### Crystals that contain lanthanum, calculated effective hole mass and band gap

Values of effective hole mass and band gap for 8 crystals that contain lanthanum are given below. They were calculated with GPAW at the PBE level. The atomic mass column is taken from the formula. It was not calculated.

| crystal | mean atomic mass (u) | hole mass (mₑ) | band gap (eV) |
|---|---|---|---|
| LaScO3 (P3m1) | 46 | 1.92 | 3.49 |
| La3ScCo4Te4 (P-43m) | 101 | 1.66 | 0.41 |
| LaSc2BiO6 (P3m1) | 53 | 1.63 | 1.75 |
| La4Se3S2O2 (Amm2) | 81 | 1.23 | 0.97 |
| La2InBiO6 (P-6m2) | 70 | 1.14 | 1.31 |
| LaNbPb2O6 (Amm2) | 74 | 1.03 | 2.73 |
| La2YAl3O9 (Cmmm) | 39 | 0.87 | 3.24 |
| LaAlPbO4 (I4mm) | 62 | 0.66 | 2.36 |

- Crystals with a larger band gap mostly have a lower mean atomic mass.
- LaNbPb2O6 and LaSc2BiO6 go against this tendency. LaNbPb2O6 has the larger band gap of the two (2.73 eV against 1.75 eV). Yet its mean atomic mass is higher: 74 u against 53 u.
- For LaScO3 the band gap is 3.49 eV, the largest value here. For La3ScCo4Te4 it is 0.41 eV, the smallest value.